This table holds the density of states near the Fermi level, net spin moment per atom and degree of spin polarisation near the Fermi level that I calculated for 6 crystals of space group P-3m1. The calculations were done with LDA in CP2K 2026.2. For the structures, I used those obtained earlier by relaxation with PBE.

```
crystal	DOS within 0.2 eV of the Fermi level (states/eV per atom)	net moment per atom (μB)	degree of spin polarisation (%)
Ti2CrN3	0.506	0.373	18.6
CrGeTe2	0.360	0.996	87.6
VMnBi2	0.969	1.395	52.1
MnCrTe2	0.609	1.949	12.0
Fe2Ni	1.259	2.000	75.0
Fe5Co	1.353	2.331	42.2
```

The largest net spin moment per atom in the table belongs to Fe5Co (2.331 μB), the smallest to Ti2CrN3 (0.373 μB). Sorting by net spin moment per atom shows a tendency: the crystals with a larger net spin moment per atom mostly have a higher density of states near the Fermi level. This does not hold for CrGeTe2 and Ti2CrN3. Although CrGeTe2 has the larger net spin moment per atom (0.996 μB against 0.373 μB), its density of states near the Fermi level of 0.360 states/eV per atom is lower than that of Ti2CrN3, 0.506 states/eV per atom. The 3 crystals that contain chromium have a mean net spin moment per atom of 1.106 μB. The others have a mean of 1.909 μB.